For 9 point defects in crystals that contain titanium, defect formation energy and outward shift of the neighbours were calculated with PBE in VASP, and the table gives the results.

| crystal | crystal structure | defect | defect formation energy (eV) | mean outward shift of neighbours (Å) |
|---|---|---|---|---|
| Ti2BrN2Cl | – | Cl-on-Br antisite, sheet, cell of 24 atoms | -0.420 | -0.01 |
| ZrTiSi2 | Pmc2_1 | Si vacancy (next to 2 Si, 3 Ti and 4 Zr), cell of 31 atoms | 2.597 | -0.02 |
| TiNb2CN2 | P-3m1 | N-on-C antisite, cell of 24 atoms | -0.866 | 0.06 |
| TiNbSi4 | Amm2 | Ti-on-Si antisite (site 3 of 4), cell of 30 atoms | 0.517 | 0.05 |
| ZrTi3O8 | Pm | O vacancy (site 7 of 8), cell of 23 atoms | 5.850 | -0.04 |
| TiAl6W | C2/m | Ti-on-Al antisite (next to 8 Al, 1 Ti and 3 W), cell of 24 atoms | 0.775 | -0.01 |
| TiMoN2 | P-6m2 | Mo-on-Ti antisite, cell of 36 atoms | 1.951 | 0.00 |
| TiBeB | P-6m2 | Ti vacancy, cell of 23 atoms | 5.595 | -0.02 |
| Ba2TiPbO6 | Fm-3m | Pb-on-Ba antisite, cell of 30 atoms | 4.125 | 0.01 |

Crystals with a higher defect formation energy mostly have a smaller outward shift of the neighbours. The Pb-on-Ba antisite in Ba2TiPbO6 and the Cl-on-Br antisite in Ti2BrN2Cl go against this tendency. The defect formation energy of the Pb-on-Ba antisite in Ba2TiPbO6 is 4.125 eV and that of the Cl-on-Br antisite in Ti2BrN2Cl is -0.420 eV, but the outward shift of the neighbours of the Pb-on-Ba antisite in Ba2TiPbO6, 0.01 Å, is larger than that of the Cl-on-Br antisite in Ti2BrN2Cl, -0.01 Å. Energies are given for neutral defects, with the pure elements as the source and sink of atoms.